These 6 point defects in crystals that contain osmium are listed with their maximum shift of a host atom, outward shift of the neighbours and density of states near the Fermi level, which we calculated with r2SCAN in the unnamed plane-wave code.

| crystal | crystal structure | defect | max. shift of a host atom (Å) | mean outward shift of neighbours (Å) | DOS within 0.4 eV of the Fermi level (states/eV per atom) |
|---|---|---|---|---|---|
| Os | hcp | Os vacancy, cell of 35 atoms | 0.03 | −0.001 | 0.615 |
| Pt4Os | R-3m | Os vacancy, cell of 34 atoms | 0.12 | −0.015 | 1.082 |
| Al13Os4 | C2/m | Os-on-Al antisite (site 5 of 7), cell of 34 atoms | 0.14 | −0.035 | 0.223 |
| OsMo3 | Pm-3n | Mo vacancy, cell of 31 atoms | 0.14 | −0.052 | 0.888 |
| CsOs2O6 | Fd-3m | Cs vacancy, cell of 35 atoms | 0.14 | 0.043 | 0.591 |
| LaOs4As12 | Im-3 | Os-on-As antisite, cell of 34 atoms | 0.15 | −0.105 | 0.188 |

Density of states near the Fermi level and maximum shift of a host atom roughly move against each other: where the density of states near the Fermi level is higher, the maximum shift of a host atom is mostly smaller. The trend fails for the Os vacancy in Pt4Os and the Os vacancy in Os. The Os vacancy in Pt4Os leads in density of states near the Fermi level, 1.082 states/eV per atom to 0.615 states/eV per atom, and yet its maximum shift of a host atom of 0.12 Å is larger than the 0.03 Å of the Os vacancy in Os. The maximum shift of a host atom spans from the Os vacancy in Os, at 0.03 Å, to the Os-on-As antisite in LaOs4As12, at 0.15 Å.